Computed values of minimum direct gap and formation energy for crystals that contain lead

Listed below are 11 crystals that contain lead with their minimum direct gap and formation energy. The values were calculated in SIESTA 5.4.2 at the LDA level.

\begin{tabular}{lrr}
\hline
crystal & minimum direct gap (eV) & formation energy (eV/atom) \\
\hline
YTaPb2F12 (C222) & 4.36 & -3.446 \\
Hf2SnPbO6 (P4/mmm) & 2.00 & -2.897 \\
ZrTiPb2O6 (I4mm) & 2.48 & -2.820 \\
SnPbF4 (P4/nmm) & 3.31 & -2.572 \\
SrSn2PbO6 (P4/mmm) & 2.02 & -2.175 \\
MgPb3S4 (R-3m) & 0.53 & -0.905 \\
Pb4Te3Se (R-3m) & 0.57 & -0.438 \\
Cd2Pb2TeSeS2 (Amm2) & 0.79 & -0.406 \\
Zn3Pb3Te5Se (P3m1) & 0.64 & -0.178 \\
CdPbTe2 (P3m1) & 1.43 & -0.152 \\
Hg2PbTe2Se (Imm2) & 0.57 & -0.109 \\
\hline
\end{tabular}

- Crystals with a higher formation energy mostly had a smaller minimum direct gap.
- The tendency did not hold for CdPbTe2 and MgPb3S4. CdPbTe2 had a formation energy of −0.152 eV/atom and a minimum direct gap of 1.43 eV, while MgPb3S4 had −0.905 eV/atom and 0.53 eV, so the higher formation energy came with the larger minimum direct gap.
- Averaged over the 5 crystals that contain tellurium, the formation energy was −0.257 eV/atom. For the rest it was −2.469 eV/atom.

Whether every crystal listed can actually be made was not shown by these calculations. Some exist only on paper.